Crystals of space group Pnma: shear modulus, Grüneisen parameter and linear thermal expansion coefficient at 300 K

This table brings together 11 crystals of space group Pnma and their shear modulus, Grüneisen parameter and linear thermal expansion coefficient at 300 K. The numbers come from PBEsol calculations run in VASP 6.6.1.

```
crystal,shear modulus (GPa),Grüneisen parameter at 300 K,linear thermal expansion at 300 K (×10⁻⁶/K)
MoP,125.08,1.61,6.4
NiB,121.40,1.84,8.7
ZrPtSi,110.52,1.94,7.5
TiCoSi,107.59,1.52,7.4
ZrNiSi,106.14,1.65,8.0
TiSi,106.00,1.47,7.7
TiPtSi,104.91,1.85,7.6
HfRuSi,90.55,1.56,6.1
SrH2,26.05,1.10,14.6
BaH2,16.77,0.81,12.6
PbBr2,7.39,1.33,27.0
```

No crystal here goes above the shear modulus of MoP, which is 125.08 GPa, or below that of PbBr2, which is 7.39 GPa. On the whole, crystals with a higher shear modulus also have a larger Grüneisen parameter, though not every pair follows this. MoP goes against this: its shear modulus is higher than that of TiPtSi (125.08 GPa against 104.91 GPa), yet its Grüneisen parameter is smaller (1.61 against 1.85). TiSi is a further exception. Its shear modulus is higher than that of HfRuSi (106.00 GPa against 90.55 GPa), yet its Grüneisen parameter is smaller than that of HfRuSi (1.47 against 1.56).